A comparison of density of states near the Fermi level and formation energy in crystals of space group P4/mmm

Using GPAW with r2SCAN, the density of states near the Fermi level and formation energy were calculated for 14 crystals of space group P4/mmm, and the results are collected in the table below. The column with the mean atomic mass follows from the formula alone and is not a calculated result.

| crystal | mean atomic mass (u) | DOS within 0.2 eV of the Fermi level (states/eV per atom) | formation energy (eV/atom) |
|---|---|---|---|
| Ba2TaSnO6 | 67.03 | 0.06 | −2.78 |
| TaPb2BiO6 | 90.03 | 0.17 | −1.61 |
| Na2Mg3P2S | 26.61 | 0.17 | −0.71 |
| Ba2NbRuO6 | 56.46 | 0.20 | −2.64 |
| Na2TiCrO6 | 24.18 | 0.21 | −2.14 |
| Ti3GeSnC3 | 46.37 | 0.23 | 0.06 |
| TiTaSn2O6 | 56.22 | 0.33 | −2.23 |
| Zr3NbN4 | 52.83 | 0.35 | −1.74 |
| MnFe2PdPt2 | 110.53 | 0.60 | −0.34 |
| TaCo2Ir | 122.76 | 0.61 | −0.30 |
| TiNbAl5Cu | 42.40 | 0.68 | −0.30 |
| NbMo3N4 | 54.60 | 0.69 | −0.35 |
| TaNb2AlW4 | 141.14 | 0.78 | 0.05 |
| TaRu6W | 121.40 | 0.99 | −0.11 |

As a rough trend, the formation energy is higher for crystals whose density of states near the Fermi level is higher. NbMo3N4 departs from this tendency: its density of states near the Fermi level is higher than that of Ti3GeSnC3 (0.69 states/eV per atom against 0.23 states/eV per atom), yet its formation energy is lower (−0.35 eV/atom against 0.06 eV/atom). The same kind of deviation appears for TiTaSn2O6 and Na2Mg3P2S. The density of states near the Fermi level of TiTaSn2O6 is higher (0.33 states/eV per atom against 0.17 states/eV per atom), while its formation energy, −2.23 eV/atom, is lower than the value of −0.71 eV/atom for Na2Mg3P2S. TaRu6W has the highest density of states near the Fermi level in the table (0.99 states/eV per atom), while the lowest density of states near the Fermi level belongs to Ba2TaSnO6 (0.06 states/eV per atom).